**Crystals that contain oxygen: band gaps**

For this comparison I took 9 crystals that contain oxygen and calculated their band gaps with PBE, using CP2K. Before these calculations, I had relaxed the crystal structures with PBEsol. Unlike the other values, the mean atomic mass comes straight from the chemical formula. With PBE, calculated band gaps usually come out smaller than the measured values.

| crystal | structure | band gap (eV) | mean atomic mass (u) |
|---|---|---|---|
| ZrTi3O8 | Pmmm | 1.8 | 30 |
| Al2SnO5 | Pnma | 2.7 | 32 |
| ZrTiO4 | I4_1/a | 3.2 | 34 |
| Zn2GeO4 | I-42d | 2.1 | 38 |
| LaYV2O6 | Pmn2_1 | 0.0 | 43 |
| Sr4ZrO6 | R-3c | 3.6 | 49 |
| BaSrRu2O6 | P4/mmm | 0.0 | 52 |
| HfTiW2O10 | Pmm2 | 0.2 | 54 |
| Cs3AlO3 | P2_1/c | 2.6 | 68 |

In this table I find no clear connection between the band gap and the mean atomic mass. The 3 crystals that contain zirconium have a mean band gap of 2.9 eV, the others one of 1.3 eV.